We run LDA calculations in VASP 6.6.1 on 10 crystals that contain sulfur and collect their band gap, volume per atom and density in the table below.

| crystal | band gap (eV) | volume per atom (Å³) | density (g/cm³) |
|---|---|---|---|
| MgSc4CdS8 (F-43m) | 0.960 | 20.890 | 3.25 |
| ZrHfS4 (P-3m1) | 0.503 | 20.942 | 5.26 |
| Hg7Te5S2 (Cm) | 0.000 | 30.817 | 8.11 |
| TiSeS (P6_3mc) | 0.000 | 19.152 | 4.59 |
| Ti2CS (P6_3/mmc) | 0.000 | 11.849 | 4.90 |
| TlS (I4/mcm) | 0.000 | 24.203 | 8.11 |
| CdHg2S3 (C222) | 0.000 | 24.573 | 6.87 |
| Ba2TiVS6 (P-3m1) | 0.000 | 20.794 | 4.52 |
| Cd4GeTe2S3 (I4mm) | 0.000 | 22.971 | 6.32 |
| SeS3 (Im-3m) | 0.000 | 17.587 | 4.13 |

When the density goes up, the volume per atom mostly goes up with it. Compare Ti2CS with MgSc4CdS8. With 4.90 g/cm³ against 3.25 g/cm³, Ti2CS has the higher density, yet its volume per atom of 11.849 Å³ comes out smaller than the 20.890 Å³ we find for MgSc4CdS8. To go from mass and volume to density, we divide the mean atomic mass by the volume per atom. In u and Å³, the factor 1.6605 converts this to g/cm³. With LDA, we usually get band gaps smaller than the measured values. Keep in mind that calculations like these cannot show whether every one of these crystals can be made. Some exist only on paper.